## Maximum gap near the Fermi level and maximum atomic spin moment for point defects in crystals that contain zirconium

This table lists maximum gap near the Fermi level and maximum atomic spin moment for 11 point defects in crystals that contain zirconium. All values were calculated with PBE in Quantum ESPRESSO.

| crystal | crystal structure | defect | max. gap near the Fermi level (eV) | max. spin moment of an atom (μB) |
|---|---|---|---|---|
| ZrTi3O8 | C222 | V-doped, cell of 36 atoms | 1.9 | 0.71 |
| BaSrZr2O6 | I-42m | 16.7% N | 2.1 | 0.63 |
| ZrSiO4 | I4_1/a | 25% In | 3.9 | 0.07 |
| ZrCd2O4 | spinel | Zr vacancy, cell of 27 atoms | 1.5 | 0.72 |
| BaZrO3 | R-3m | 14.3% Bi, −2% biaxial strain in the (111) plane | 1.7 | 0.14 |
| Ba2ZrO4 | I4/mmm | Zr vacancy, cell of 34 atoms | 3.6 | 0.54 |
| ZrTiO4 | Pnc2 | Zr vacancy, cell of 23 atoms | 2.2 | 0.58 |
| Zr3HfO8 | I-42m | 16.7% Bi | 3.1 | 0.13 |
| ZrHfGe2O8 | I-4 | Ga-doped, cell of 24 atoms | 3.9 | 0.10 |
| Li2ZrTeO6 | R3 | Nb-doped, cell of 40 atoms | 2.7 | 0.14 |
| Ba2ZrSnO6 | P4/mmm | F interstitial, cell of 31 atoms | 1.3 | 0.47 |

Crystals with a larger maximum gap near the Fermi level mostly have a smaller maximum atomic spin moment. V-doped ZrTi3O8 and the F interstitial in Ba2ZrSnO6 are one exception to this. The maximum gap near the Fermi level of V-doped ZrTi3O8 is larger (1.9 eV against 1.3 eV). Its maximum atomic spin moment is larger (0.71 μB against 0.47 μB).